# Lattice parameter c and density of crystals of space group C2/c that contain gold

The table lists 8 crystals of space group C2/c that contain gold together with their lattice parameter c and density, as calculated with PBEsol in the unnamed code.

| crystal | c (Å) | density (g/cm³) |
|---|---|---|
| AuSi2Sb2 | 7.445 | 7.36 |
| AuSb4 | 6.986 | 8.58 |
| AuSn2Sb2 | 6.623 | 8.97 |
| In2AuSb2 | 6.511 | 9.10 |
| AuO | 5.551 | 11.12 |
| Ag2Au | 4.978 | 13.64 |
| AgAuPt | 4.897 | 17.16 |
| AuPt2 | 4.825 | 20.76 |

The order by density is the exact reverse of the order by lattice parameter c, with no exceptions.